The following table gives the maximum gap near the Fermi level and maximum atomic spin moment of 8 point defects in crystals that contain oxygen, as calculated in GPAW with PW91. Before these calculations, the structures were relaxed with PBEsol.

```
crystal    crystal structure                                                                 defect  max. gap near the Fermi level (eV)  max. spin moment of an atom (μB)
ZrHf3O8                I-42m                                             Bi-doped, cell of 24 atoms                                3.12                             0.157
ZnBe3O4                I-42m  Zn vacancy, +0.5% biaxial strain in the (001) plane, cell of 39 atoms                                4.27                             0.218
ZrHf2SnO8               Pmmm                             Hf vacancy (site 2 of 2), cell of 23 atoms                                1.96                             0.453
ZnCdSn2O6                 R3                                           Cd vacancy, cell of 39 atoms                                1.46                             0.109
ZrTi3O8                   Cm                             Ti vacancy (site 3 of 3), cell of 35 atoms                                1.40                             0.400
LaYTa2O8                  P2                                      Ta interstitial, cell of 25 atoms                                2.36                             0.362
AlGa2InO6                 R3                                             Pb-doped, cell of 40 atoms                                1.40                             0.209
SiO2                  P3_221                                           Si vacancy, cell of 26 atoms                                4.09                             0.607
```

Knowing the maximum gap near the Fermi level of a crystal in this table says little about its maximum atomic spin moment. Of the crystals in the table, the Si vacancy in SiO2 has the largest maximum atomic spin moment, at 0.607 μB, and the Cd vacancy in ZnCdSn2O6 has the smallest, at 0.109 μB.